Using FLEUR MaX-R8.1 at the LDA level, we computed the maximum atomic spin moment and density of states near the Fermi level of 10 single layers. The table collects these results. Keep in mind that the geometries come from a rev-vdW-DF2 relaxation carried out beforehand.

```
crystal,max. spin moment of an atom (μB),DOS within 0.2 eV of the Fermi level (states/eV per atom)
CrPI,2.06,0.691
HfCrTe2S2,2.39,0.412
CrTe2,2.52,0.746
MnGe2Se4,2.76,0.325
MnGe2Te4,2.86,0.445
FeBi2Se4,3.27,0.697
FeI2,3.38,1.302
FeCuI4,3.41,1.071
FeBr2,3.44,1.021
FeCl2,3.48,0.834
```

The maximum atomic spin moment is largest for FeCl2, at 3.48 μB, and smallest for CrPI, at 2.06 μB. Crystals with a larger maximum atomic spin moment mostly have a higher density of states near the Fermi level as well, although this is a tendency rather than a strict rule. Compare MnGe2Se4 with CrPI. Although MnGe2Se4 has the larger maximum atomic spin moment of the two (2.76 μB against 2.06 μB), its density of states near the Fermi level of 0.325 states/eV per atom is lower than the 0.691 states/eV per atom of CrPI. Compare also FeCl2 with FeI2. With 3.48 μB against 3.38 μB, FeCl2 has the larger maximum atomic spin moment, while its density of states near the Fermi level is lower: 0.834 states/eV per atom for FeCl2 and 1.302 states/eV per atom for FeI2. The 3 crystals that contain chromium have a mean maximum atomic spin moment of 2.32 μB, the others one of 3.23 μB.